**Crystals that contain antimony: calculated longitudinal speed of sound and estimated Vickers hardness**

Using MACE-MPA-0 in MACE, we computed the longitudinal speed of sound and estimated Vickers hardness of 19 crystals that contain antimony. The table summarizes what came out.

```
crystal,longitudinal speed of sound (km/s),estimated Vickers hardness (GPa)
Al3SbAs2 (Imm2),5.30,4.6
Al2SbAs (P-4m2),4.98,4.3
InB4Sb4P (I-4),4.83,4.9
AlInSbP (Pmm2),4.63,3.9
AlSb (zinc blende),4.59,3.8
Al2In2SbAs2P (Pm),4.59,4.0
Al2GaInSbAs3 (Cm),4.54,4.1
Al4GaSb5 (Cm),4.45,3.8
Ga2In4SbAs2P3 (Cm),4.30,3.8
AlGaBSb3 (C222_1),4.25,3.8
Ga2SbAs (P-4m2),4.09,4.1
AlGaInSb2As (Cm),4.09,3.7
In5Sb2P3 (Cm),4.02,3.2
GaSb (zinc blende),3.94,3.8
In3SbAsP (Cm),3.86,3.0
GaInSbAs (Pmm2),3.79,3.3
Ga2InSb3 (R3),3.78,3.5
Ga2In2Sb3As (Amm2),3.71,3.2
In2SbAs (P-4m2),3.61,2.8
```

Sorting by estimated Vickers hardness and by longitudinal speed of sound gives broadly similar orders, since crystals with a higher estimated Vickers hardness tend to have a higher longitudinal speed of sound. Ga2SbAs and AlSb go against this tendency. The estimated Vickers hardness of Ga2SbAs (4.1 GPa) is higher than that of AlSb (3.8 GPa), yet its longitudinal speed of sound (4.09 km/s) is lower than the longitudinal speed of sound of AlSb (4.59 km/s). The series Al2SbAs 4.3 GPa, Ga2SbAs 4.1 GPa, In2SbAs 2.8 GPa replaces a single element by the next one down its group, and each replacement lowers the estimated Vickers hardness.